This table gives the transverse speed of sound and bulk modulus of 14 crystals that contain indium. All values were calculated with MACE-MPA-0 using MACE.

```
crystal            transverse speed of sound (km/s)  bulk modulus (GPa)
NaIn2 (I4/mmm)                                 1.32               22.95
AlIn3Se4 (Pm-3m)                               1.78               32.98
ZrHfInTlO6 (Cm)                                1.90               43.75
AlGaIn2Sb4 (P3m1)                              2.02               44.47
In2AgAu2 (P-3m1)                               1.07               63.86
CaIn2C2 (P2/m)                                 2.26               65.90
Ga3InP4 (P-43m)                                3.11               77.87
InCuAg2 (Pmm2)                                 1.51               78.01
Hf2In2O7 (C2/m)                                2.03              101.53
AlInCu2O4 (P2/m)                               3.05              138.88
MgZnGa2In2O8 (Pm)                              3.14              146.56
YInN2 (P4/mmm)                                 3.65              148.29
Al2Ga3InN6 (Cm)                                4.27              162.75
LuGa2InO6 (P-3m1)                              3.19              166.75
```

- Crystals with a higher transverse speed of sound tend to have a higher bulk modulus as well, although the trend is not without exceptions.
- The tendency does not hold for AlIn3Se4 and In2AgAu2. The transverse speed of sound of AlIn3Se4 is higher (1.78 km/s, against 1.07 km/s for In2AgAu2). Its bulk modulus is lower (32.98 GPa, against 63.86 GPa).
- The bulk modulus ranges from 22.95 GPa for NaIn2 to 166.75 GPa for LuGa2InO6.
- Ga3InP4 and AlInCu2O4 have nearly the same transverse speed of sound (3.11 km/s and 3.05 km/s), but clearly different bulk moduli (77.87 GPa and 138.88 GPa).